This entry covers 7 boron-doped crystals that contain tin. Their distance to the site's neighbours, substitution energy and change in volume per atom were calculated with SevenNet-0, using SevenNet.

| crystal | crystal structure | defect | mean distance to neighbours (Å) | substitution energy (eV) | change in volume (%) |
|---|---|---|---|---|---|
| GeSn | zinc blende | B-doped, cell of 32 atoms | 2.1542 | 1.32 | -4.3 |
| SnO2 | P4_2/mnm | B-doped, cell of 24 atoms | 2.0950 | 1.66 | -0.9 |
| SiSn5C6 | P31m | B-doped, cell of 36 atoms | 2.2356 | 0.12 | 0.5 |
| Si3GeSn2C4 | R3m | B-doped, cell of 30 atoms | 2.1286 | -0.18 | 0.8 |
| Si5SnC6 | P3m1 | B-doped, cell of 48 atoms | 2.1125 | 0.34 | 0.4 |
| SnGeSiC | R3m | B-doped, cell of 28 atoms | 2.0271 | -0.54 | 1.0 |
| Si3Sn | Cm | B-doped, cell of 24 atoms | 2.2342 | 0.42 | -3.0 |

Where the change in volume per atom is larger, the substitution energy is mostly lower. Compare B-doped SnO2 with B-doped GeSn. The change in volume per atom of B-doped SnO2 is larger, at -0.9 % versus -4.3 %. Its substitution energy, at 1.66 eV versus 1.32 eV, is higher all the same. Split the table into the 4 crystals that contain carbon and the rest. The mean substitution energy is -0.07 eV for the first group and 1.13 eV for the second. Defect energies refer to neutral defects. The reference for added or removed atoms is the pure elements.